# Values of formation energy and mean nearest-neighbour distance for crystals that contain titanium

Calculations with SevenNet-l3i5 in SevenNet gave formation energy and mean nearest-neighbour distance for 11 crystals that contain titanium. The table collects the results. Mean atomic masses come from the chemical formula alone.

| crystal | structure | formation energy (eV/atom) | mean atomic mass (u) | mean nearest-neighbour distance (Å) |
|---|---|---|---|---|
| Ti2CuRu | P4/mmm | −0.45 | 65.09 | 2.673 |
| TiSiGe | P2/c | −0.52 | 49.53 | 2.557 |
| Ti3NbCo8 | R3m | −0.32 | 59.00 | 2.483 |
| Ti4Ni4SiGe3 | Pm | −0.75 | 56.02 | 2.435 |
| SrZrTiPbO6 | F-43m | −2.75 | 52.99 | 2.168 |
| HfTiPb2O6 | I4/m | −2.42 | 73.68 | 2.138 |
| TiRuPb2O6 | I4/m | −1.62 | 65.93 | 2.124 |
| TiVN2 | Pmm2 | −1.32 | 31.71 | 2.082 |
| Ca2TiRuO6 | I4/m | −2.45 | 32.51 | 2.057 |
| Ca2TiSiO6 | P4/mmm | −2.96 | 25.21 | 1.980 |
| ZrTiO4 | P2/c | −3.17 | 33.85 | 1.967 |

Where the formation energy is higher, the mean nearest-neighbour distance is usually larger too. Compare TiVN2 with SrZrTiPbO6. The formation energy of TiVN2 is higher: −1.32 eV/atom against −2.75 eV/atom. The mean nearest-neighbour distance of TiVN2 is smaller: 2.082 Å against 2.168 Å. At −0.32 eV/atom, Ti3NbCo8 has the highest formation energy in the table. At the other end stands ZrTiO4, with −3.17 eV/atom.